What follows is a table of formation energy, mean nearest-neighbour distance and density for 9 crystals that contain silver, computed with SevenNet-0 in SevenNet. The column for mean atomic mass doesn't depend on the calculations at all, only on the formula.

```
crystal             mean atomic mass (u)  formation energy (eV/atom)  mean nearest-neighbour distance (Å)  density (g/cm³)
Co3Ni4Ag (P2/m)                    64.93                       0.197                                 2.47             9.18
Cu3AgPt (R3m)                      98.72                       0.025                                 2.59            11.56
In2Ag (R3m)                       112.50                      −0.024                                 2.95             7.92
AgAu2Sn (F-43m)                   155.13                      −0.030                                 2.95            13.03
CdNiAg3Se4 (P-43m)                 90.07                      −0.079                                 2.60             5.84
Na2Ag2TeSe (P4mm)                  78.05                      −0.594                                 2.92             5.32
CaAgP (P-62m)                      59.64                      −0.756                                 2.77             4.88
BaAg2S2 (P-3m1)                    83.44                      −0.896                                 2.78             5.61
CsAgF2 (R-3m)                      69.69                      −1.737                                 2.69             5.48
```

The highest density in the table belongs to AgAu2Sn at 13.03 g/cm³, and the lowest to CaAgP at 4.88 g/cm³. By and large, the density is higher for crystals whose formation energy is higher. Compare Co3Ni4Ag with AgAu2Sn: Co3Ni4Ag has the higher formation energy, 0.197 eV/atom against −0.030 eV/atom, while its density of 9.18 g/cm³ is lower than the 13.03 g/cm³ of AgAu2Sn. The same thing happens with Na2Ag2TeSe and BaAg2S2. Although Na2Ag2TeSe has a higher formation energy (−0.594 eV/atom vs. −0.896 eV/atom), its density is lower, with 5.32 g/cm³ for Na2Ag2TeSe against 5.61 g/cm³ for BaAg2S2.